The values in the table are computed ones: the mean nearest-neighbour distance and formation energy of 16 crystals that contain phosphorus, from PBE runs in VASP.

```
crystal	structure	mean nearest-neighbour distance (Å)	formation energy (eV/atom)
Ba8Bi2AsP	Amm2	3.448	-0.7471
BaLiP	P-6m2	2.843	-0.8935
GaIn5Sb4AsP	Cm	2.688	-0.1417
Sc2PBr3	P4/mmm	2.671	-1.3261
In4SbAsP2	C2	2.643	-0.1790
In8As3P5	Pm	2.596	-0.2247
AlIn3Sb2P2	Pmm2	2.588	-0.1731
Ga4Sb3P	Amm2	2.547	-0.1719
Ga2SbP	Ima2	2.472	-0.2135
Ga7Sb3P4	R3	2.452	-0.2650
KSi3P3	Pnma	2.417	-0.2730
Hf2PC	R-3m	2.414	-1.1119
PdPBr	P2_12_12_1	2.327	-0.1814
Al2Ga2AsP2N	Cm	2.139	-0.4931
GaBP2	P-4m2	2.122	-0.1924
AlPO4	P6_3mc	1.564	-2.6628
```

In this table the formation energy and the mean nearest-neighbour distance show no clear relation to each other. Among these crystals, AlPO4 has the smallest mean nearest-neighbour distance, 1.564 Å, while Ba8Bi2AsP has the largest mean nearest-neighbour distance, 3.448 Å.